Table of change in volume per atom, maximum gap near the Fermi level and distance to the site's neighbours for point defects in crystals that contain aluminium

This table gathers calculated change in volume per atom, maximum gap near the Fermi level and distance to the site's neighbours for 13 point defects in crystals that contain aluminium. The calculations were done in VASP with PBEsol.

| crystal | crystal structure | defect | change in volume (%) | max. gap near the Fermi level (eV) | mean distance to neighbours (Å) |
|---|---|---|---|---|---|
| AlInAs2 | Cm | Mg-doped, cell of 24 atoms | -0.63 | 0.614 | 2.56 |
| TaAlO4 | P2/c | Mo-doped, cell of 24 atoms | -0.34 | 2.217 | 1.98 |
| Al2GaP3 | P3m1 | 11.1% Ge | -0.14 | 1.433 | 2.37 |
| Al7Sb3As4 | R3m | Ga-doped, cell of 42 atoms | -0.02 | 0.389 | 2.51 |
| Al3GaO6 | R3 | N-doped, cell of 40 atoms | 0.63 | 3.316 | 1.98 |
| Al2In2SbP3 | Pm | Ge-doped, cell of 32 atoms | 0.80 | 0.706 | 2.51 |
| Al2O3 | R-3c | Zn-doped, cell of 40 atoms | 1.26 | 5.430 | 2.04 |
| ScAlO3 | Pnma | Y-doped, cell of 40 atoms | 1.30 | 4.573 | 2.34 |
| Al3Ga3SbAs3P2 | P31m | Sn-doped, cell of 36 atoms | 1.78 | 0.893 | 2.64 |
| AlGaO3 | R-3 | 16.7% N | 2.30 | 2.587 | 2.00 |
| AlP | wurtzite | 12.5% Sn | 3.13 | 1.061 | 2.55 |
| AlB5N6 | R3 | Si-doped, cell of 48 atoms | 4.18 | 2.261 | 1.84 |
| MgAl2O4 | R3m | Sn-doped, cell of 28 atoms | 5.05 | 2.333 | 2.09 |

On the whole, the distance to the site's neighbours goes down as the maximum gap near the Fermi level goes up: where the maximum gap near the Fermi level is larger, the distance to the site's neighbours tends to be smaller. Not every pair fits. Y-doped ScAlO3 has a maximum gap near the Fermi level of 4.573 eV and Mo-doped TaAlO4 one of 2.217 eV, so the maximum gap near the Fermi level of Y-doped ScAlO3 is larger, but the distance to the site's neighbours of Y-doped ScAlO3 is larger: 2.34 Å, compared with 1.98 Å for Mo-doped TaAlO4.

If we split the table, the 3 crystals that contain arsenic come to a mean distance to the site's neighbours of 2.57 Å, compared with 2.17 Å for the others. Sn-doped Al3Ga3SbAs3P2 has the largest distance to the site's neighbours here, 2.64 Å, while Si-doped AlB5N6 has the smallest distance to the site's neighbours, 1.84 Å.